The table lists the band gap, formation energy, effective hole mass and effective electron mass of 8 crystals that contain aluminium, calculated with r2SCAN in VASP 6.6.1.

```
crystal           band gap (eV)  formation energy (eV/atom)  hole mass (mₑ)  electron mass (mₑ)
LaAlAu2O4 (C2/m)          1.591                     -2.0942             0.6                0.34
YSc2AlN4 (Cm)             0.815                     -1.8303             0.5                0.31
YAl2BiO6 (P-3m1)          2.343                     -2.8507             1.5                0.46
Sc2AlInN4 (P3m1)          2.111                     -1.3304             0.6                0.27
YSc2Al3N6 (P2/m)          1.181                     -1.5311             0.3                0.34
Al3GaSb3As (Pm)           0.866                     -0.2989             0.2                0.19
AlGa6Sb7 (Imm2)           0.575                     -0.2332             0.1                0.03
Al2CO (I-42d)             2.299                     -1.4699             1.3                0.38
```

The values of band gap span from 2.343 eV for YAl2BiO6 down to 0.575 eV for AlGa6Sb7. The effective hole mass and the band gap tend to rise together across the table.

YSc2AlN4 and YSc2Al3N6 are one exception to this tendency: YSc2AlN4 has the larger effective hole mass (0.5 mₑ against 0.3 mₑ), yet its band gap is smaller (0.815 eV against 1.181 eV). The 3 crystals that contain oxygen have a mean band gap of 2.078 eV. The others have a mean band gap of 1.110 eV.